## A table of outward shift of the neighbours and maximum shift of a host atom for point defects in crystals that contain indium

We calculated the outward shift of the neighbours and maximum shift of a host atom of 11 point defects in crystals that contain indium with r2SCAN in the unnamed plane-wave code and list the results below.

| crystal | crystal structure | defect | mean outward shift of neighbours (Å) | max. shift of a host atom (Å) |
|---|---|---|---|---|
| NaSrIn3P4 | P-43m | In-on-Sr antisite, cell of 36 atoms | -0.3 | 0.27 |
| Al2In2AsP3 | Pmm2 | P vacancy (site 2 of 2), cell of 31 atoms | -0.1 | 0.46 |
| ScInN2 | R-3m | Sc-on-In antisite, cell of 28 atoms | 0.0 | 0.05 |
| In2SbAs | P-4m2 | As-on-In antisite (next to 4 As), cell of 32 atoms | 0.0 | 0.04 |
| Hf4InN3 | P6_3/mmc | In-on-Hf antisite (6-fold site), cell of 48 atoms | 0.0 | 0.04 |
| YIn3 | Cu3Au type | Y-on-In antisite, cell of 32 atoms | 0.0 | 0.14 |
| Sc2GaInO6 | R3 | In-on-Sc antisite (site 1 of 2), cell of 40 atoms | 0.0 | 0.06 |
| Sc4In3N7 | C2/m | In-on-Sc antisite (site 1 of 2), cell of 28 atoms | 0.0 | 0.07 |
| Ba2YInTe5 | Cmc2_1 | Te-on-In antisite, cell of 36 atoms | 0.1 | 0.22 |
| ZnAlInO4 | R3m | In-on-Al antisite, cell of 49 atoms | 0.2 | 0.23 |
| YGaIn2N4 | Cm | Ga vacancy, cell of 31 atoms | 0.3 | 0.39 |

A mean maximum shift of a host atom of 0.06 Å is found for the 3 crystals that contain scandium, compared with 0.22 Å for all others. Between the outward shift of the neighbours and the maximum shift of a host atom of these crystals there is no clear connection.